Films that contain silicon: minimum direct gap and mean nearest-neighbour distance

VASP calculations with LDA provided the minimum direct gap and mean nearest-neighbour distance of the 11 films that contain silicon in the table.

| crystal | crystal structure | film | minimum direct gap (eV) | mean nearest-neighbour distance (Å) |
|---|---|---|---|---|
| Si6SbN5O3(110) | – | 14 Å, Sb at the surface | 1.8 | 1.716 |
| MgSiO3(001) | Pnma | 7.1 Å | 3.5 | 1.798 |
| Ti2Ni2SiGe(100) | Pmn2_1 | 3.6 Å | 0.2 | 2.305 |
| Ag2HgSiTe4(100) | I-42m | 9.3 Å | 0.6 | 2.580 |
| SiGeO4(001) | P-42_1m | 11.1 Å | 1.1 | 1.785 |
| Mg4SiGe(101) | P4/mmm | 10.9 Å | 0.5 | 2.683 |
| SiO2(001) | – | 9 Å, O at the surface | 3.7 | 1.586 |
| In2Si2O7(110) | C2/m | 5.1 Å | 2.3 | 1.713 |
| Si5Se2O8(001) | – | 9 Å, Se at the surface | 2.2 | 1.674 |
| ZrSiO4(110) | I4_1/amd | 9.3 Å | 4.4 | 1.712 |
| HfSiC2(11-20) | P3m1 | 6.7 Å | 1.2 | 1.893 |

The minimum direct gap is largest for ZrSiO4(110), at 4.4 eV, and smallest for Ti2Ni2SiGe(100), at 0.2 eV. A larger mean nearest-neighbour distance tends to accompany a smaller minimum direct gap, though not in every case. Although MgSiO3(001) has a larger mean nearest-neighbour distance than Si6SbN5O3(110) (1.798 Å and 1.716 Å), its minimum direct gap of 3.5 eV is larger than the 1.8 eV of Si6SbN5O3(110).